Crystals of space group P-4m2: density and mean nearest-neighbour distance

Calculated values of density and mean nearest-neighbour distance for 9 crystals of space group P-4m2 are collected in the table. The calculations used SevenNet-0 in SevenNet. The mean atomic mass is not a result of the calculations but follows directly from the formula.

```json
[
  {"crystal": "AlBN2", "density (g/cm³)": 3.34, "mean nearest-neighbour distance (Å)": 1.7025, "mean atomic mass (u)": 16.5},
  {"crystal": "TiSiC2", "density (g/cm³)": 3.54, "mean nearest-neighbour distance (Å)": 1.9434, "mean atomic mass (u)": 25.0},
  {"crystal": "GaAlN2", "density (g/cm³)": 4.64, "mean nearest-neighbour distance (Å)": 1.9259, "mean atomic mass (u)": 31.2},
  {"crystal": "HfSn3O8", "density (g/cm³)": 7.78, "mean nearest-neighbour distance (Å)": 2.0555, "mean atomic mass (u)": 55.2},
  {"crystal": "WSiC2", "density (g/cm³)": 8.50, "mean nearest-neighbour distance (Å)": 1.9219, "mean atomic mass (u)": 59.0},
  {"crystal": "Nb4Pd3P8", "density (g/cm³)": 6.68, "mean nearest-neighbour distance (Å)": 2.5280, "mean atomic mass (u)": 62.6},
  {"crystal": "HfSn3S8", "density (g/cm³)": 4.70, "mean nearest-neighbour distance (Å)": 2.4844, "mean atomic mass (u)": 65.9},
  {"crystal": "Hf3WO8", "density (g/cm³)": 10.56, "mean nearest-neighbour distance (Å)": 2.0896, "mean atomic mass (u)": 70.6},
  {"crystal": "In2Cu2SnSb", "density (g/cm³)": 7.30, "mean nearest-neighbour distance (Å)": 2.8013, "mean atomic mass (u)": 99.5}
]
```

Looking at the density alone, the range runs from 3.34 g/cm³ for AlBN2 to 10.56 g/cm³ for Hf3WO8. Crystals with a higher mean atomic mass mostly have a higher density as well, though not without exceptions. HfSn3S8 runs against this: its mean atomic mass is higher than that of HfSn3O8 (65.9 u against 55.2 u), yet its density, 4.70 g/cm³, is lower than the 7.78 g/cm³ of HfSn3O8. Why is HfSn3S8 less dense than HfSn3O8 despite its heavier atoms? Its volume per atom is 23.3 Å³, against 11.8 Å³ for HfSn3O8, and since density is mean atomic mass over volume per atom, this larger volume is the reason.